Point defects in crystals that contain silicon and their maximum gap near the Fermi level and outward shift of the neighbours

This update covers 10 point defects in crystals that contain silicon, with the maximum gap near the Fermi level and outward shift of the neighbours of each calculated with PBEsol in VASP.

| crystal | crystal structure | defect | max. gap near the Fermi level (eV) | mean outward shift of neighbours (Å) |
|---|---|---|---|---|
| HfSiO4 | I4_1/amd | Si-on-Hf antisite, cell of 36 atoms | 3.4 | -0.043 |
| Si3Ge3N8 | R3 | Si-on-Ge antisite, cell of 28 atoms | 3.1 | -0.087 |
| HfSi2SnO8 | I-4m2 | O vacancy (3-fold site), cell of 35 atoms | 2.0 | -0.189 |
| SiGe2SnO8 | Cmm2 | O vacancy (next to 2 Ge and 1 Sn), cell of 23 atoms | 1.6 | -0.096 |
| Si5GeC6 | P3m1 | Ge-on-Si antisite (site 4 of 5), cell of 48 atoms | 1.6 | 0.059 |
| SiGeSn2O8 | I-4 | Sn vacancy (8-fold site), cell of 23 atoms | 1.4 | 0.110 |
| HfSi2Ge2SnN8 | P1 | Ge vacancy (site 1 of 2), cell of 27 atoms | 1.1 | 0.356 |
| Si9Ge | R3m | Ge-on-Si antisite (site 7 of 9), cell of 40 atoms | 0.4 | 0.031 |
| Ti4Pt4SiGe3 | Amm2 | Ti vacancy (site 1 of 3), cell of 23 atoms | 0.4 | -0.017 |
| SiPbC2 | P3m1 | Pb vacancy (site 1 of 2), cell of 31 atoms | 0.2 | -1.414 |

The maximum gap near the Fermi level is largest for the Si-on-Hf antisite in HfSiO4 and smallest for the Pb vacancy in SiPbC2, with values of 3.4 eV and 0.2 eV. Put side by side, the maximum gap near the Fermi level and outward shift of the neighbours values show no clear pattern.